## Maximum gap near the Fermi level, distance to the site's neighbours and change in volume per atom for a set of point defects in crystals that contain silicon

For 12 point defects in crystals that contain silicon I calculated the maximum gap near the Fermi level, distance to the site's neighbours and change in volume per atom with r2SCAN, running the calculations in VASP 6.6.1. The table lists the results.

```
crystal,crystal structure,defect,max. gap near the Fermi level (eV),mean distance to neighbours (Å),change in volume (%)
HfSiC2,R3m,"Nb-doped, +2.25% biaxial strain in the (0001) plane, cell of 28 atoms",1.482,2.07,-0.2
SiCO4,I4_1md,25% Ga,2.633,1.74,0.0
MgZnSi2As4,I-4,12.5% Ga,1.593,2.44,0.7
Si3N4,I-43d,6.25% O,4.329,1.82,0.8
SiO2,P1,"N-doped, cell of 24 atoms",3.780,1.70,1.2
SiGe4,C2/m,25% As,0.259,2.51,2.2
BaSi6N8,Imm2,12.5% C,2.330,1.82,2.5
Si2Ge,C2/m,"Bi-doped, cell of 24 atoms",0.258,2.64,2.6
Mg2Si,antifluorite,"Ca-doped, cell of 24 atoms",0.562,2.83,2.7
SiGe5N8,Pm,10% In,2.149,2.05,3.5
Sc2Si2O7,C2/m,25% Pb,3.006,2.32,4.0
SiC,P6_3mc,"Cl-doped, cell of 32 atoms",1.516,2.38,4.2
```

Of all the crystals here, Ca-doped Mg2Si has the largest distance to the site's neighbours (2.83 Å) and N-doped SiO2 the smallest distance to the site's neighbours (1.70 Å). I see a tendency for crystals with a larger maximum gap near the Fermi level to have a smaller distance to the site's neighbours, with some exceptions. This does not hold for MgZnSi2As4 with 12.5% Ga and Nb-doped HfSiC2: MgZnSi2As4 with 12.5% Ga has the larger maximum gap near the Fermi level of the two, 1.593 eV against 1.482 eV, and still the larger distance to the site's neighbours, 2.44 Å against 2.07 Å. Sc2Si2O7 with 25% Pb is a further exception when compared with BaSi6N8 with 12.5% C. Its maximum gap near the Fermi level of 3.006 eV is larger than the 2.330 eV of BaSi6N8 with 12.5% C, and still its distance to the site's neighbours of 2.32 Å is larger than the 1.82 Å of BaSi6N8 with 12.5% C.